The table covers 8 nitrogen-doped crystals that contain oxygen. Their gap between filled and empty levels and change in volume per atom were not measured but calculated, using PBE as implemented in GPAW.

```
crystal   crystal structure                                                              defect  gap between filled and empty levels (eV)  change in volume (%)
Cu2O                  Pn-3m                                           N-doped, cell of 24 atoms                                     0.000                  -0.6
WMoO6                  P4mm                                           N-doped, cell of 32 atoms                                     0.000                   0.0
W3MoO12                Amm2                                           N-doped, cell of 32 atoms                                     0.000                   0.2
ZrO2                   Ccce  N-doped, −3.6% biaxial strain in the (110) plane, cell of 24 atoms                                     0.285                   0.6
KO                    P-62m                                           N-doped, cell of 36 atoms                                     0.000                   0.8
Y2SiGeO7                 Cm                                           N-doped, cell of 33 atoms                                     1.198                   0.8
GeO2               P4_2/mnm                                           N-doped, cell of 24 atoms                                     0.739                   0.9
SiO2                     C2                                           N-doped, cell of 24 atoms                                     0.569                   1.8
```

Where the change in volume per atom was larger, the gap between filled and empty levels was mostly larger too. Not every pair followed it. N-doped SiO2 had a larger change in volume per atom than N-doped Y2SiGeO7 (1.8 % against 0.8 %), but a gap between filled and empty levels of 0.569 eV, which was smaller than the 1.198 eV of N-doped Y2SiGeO7.